**Calculated surface energy, electron affinity, band gap and ionisation energy for films that contain oxygen**

We calculated surface energy, electron affinity, band gap and ionisation energy for 15 films that contain oxygen with PBE, using VASP. The table gives the results.

```json
[
  {"crystal": "ZrSiO4(110)", "crystal structure": "I4_1/amd", "film": "4.7 Å", "surface energy (J/m²)": 1.11, "electron affinity (eV)": 3.88, "band gap (eV)": 3.885, "ionisation energy (eV)": 7.767},
  {"crystal": "SiGeO4(010)", "crystal structure": "Cmmm", "film": "9.3 Å", "surface energy (J/m²)": 0.99, "electron affinity (eV)": 5.64, "band gap (eV)": 1.896, "ionisation energy (eV)": 7.532},
  {"crystal": "NbGaO4(100)", "crystal structure": "Cmmm", "film": "6.5 Å", "surface energy (J/m²)": 1.03, "electron affinity (eV)": 5.72, "band gap (eV)": 1.745, "ionisation energy (eV)": 7.463},
  {"crystal": "LuYV2O8(100)", "crystal structure": "I-4m2", "film": "7.1 Å", "surface energy (J/m²)": 0.49, "electron affinity (eV)": 4.37, "band gap (eV)": 2.990, "ionisation energy (eV)": 7.357},
  {"crystal": "AlGaO3(11-20)", "crystal structure": "R-3", "film": "4.9 Å", "surface energy (J/m²)": 1.49, "electron affinity (eV)": 4.76, "band gap (eV)": 1.987, "ionisation energy (eV)": 6.746},
  {"crystal": "CdO(110)", "crystal structure": "zinc blende", "film": "7.3 Å", "surface energy (J/m²)": 0.69, "electron affinity (eV)": 5.05, "band gap (eV)": 0.681, "ionisation energy (eV)": 5.734},
  {"crystal": "NaLaTi2O6(100)", "crystal structure": "I-42m", "film": "5.5 Å", "surface energy (J/m²)": 0.72, "electron affinity (eV)": 2.39, "band gap (eV)": 3.121, "ionisation energy (eV)": 5.509},
  {"crystal": "YNbO4(110)", "crystal structure": "C2/c", "film": "14.4 Å", "surface energy (J/m²)": 1.00, "electron affinity (eV)": 1.94, "band gap (eV)": 3.554, "ionisation energy (eV)": 5.489},
  {"crystal": "Li2ZrO3(010)", "crystal structure": "C2/c", "film": "13.6 Å", "surface energy (J/m²)": 2.23, "electron affinity (eV)": 2.48, "band gap (eV)": 2.903, "ionisation energy (eV)": 5.380},
  {"crystal": "MgZnO2(11-20)", "crystal structure": "P-6m2", "film": "3.5 Å", "surface energy (J/m²)": 0.99, "electron affinity (eV)": 3.37, "band gap (eV)": 1.529, "ionisation energy (eV)": 4.902},
  {"crystal": "LuYO3(11-20)", "crystal structure": "P-3m1", "film": "3.6 Å", "surface energy (J/m²)": 1.19, "electron affinity (eV)": 1.99, "band gap (eV)": 2.698, "ionisation energy (eV)": 4.690},
  {"crystal": "Y2O3(11-20)", "crystal structure": "P-3m1", "film": "11.0 Å", "surface energy (J/m²)": 1.38, "electron affinity (eV)": 1.55, "band gap (eV)": 2.759, "ionisation energy (eV)": 4.313},
  {"crystal": "LaSO(110)", "crystal structure": "Cmce", "film": "5.4 Å", "surface energy (J/m²)": 0.80, "electron affinity (eV)": 1.96, "band gap (eV)": 2.140, "ionisation energy (eV)": 4.100},
  {"crystal": "Na2TeO3(100)", "crystal structure": "Pma2", "film": "5.3 Å", "surface energy (J/m²)": 0.34, "electron affinity (eV)": 1.34, "band gap (eV)": 2.689, "ionisation energy (eV)": 4.027},
  {"crystal": "Mg2ZnO3(001)", "crystal structure": "Immm", "film": "4.5 Å", "surface energy (J/m²)": 2.18, "electron affinity (eV)": 3.54, "band gap (eV)": 0.368, "ionisation energy (eV)": 3.909}
]
```

NbGaO4(100) has the largest electron affinity in the table, 5.72 eV. The smallest electron affinity, 1.34 eV, belongs to Na2TeO3(100). A larger electron affinity generally goes with a higher ionisation energy in this set. An exception: the electron affinity of Mg2ZnO3(001) is larger than that of YNbO4(110) (3.54 eV against 1.94 eV), whereas its ionisation energy is lower (3.909 eV against 5.489 eV).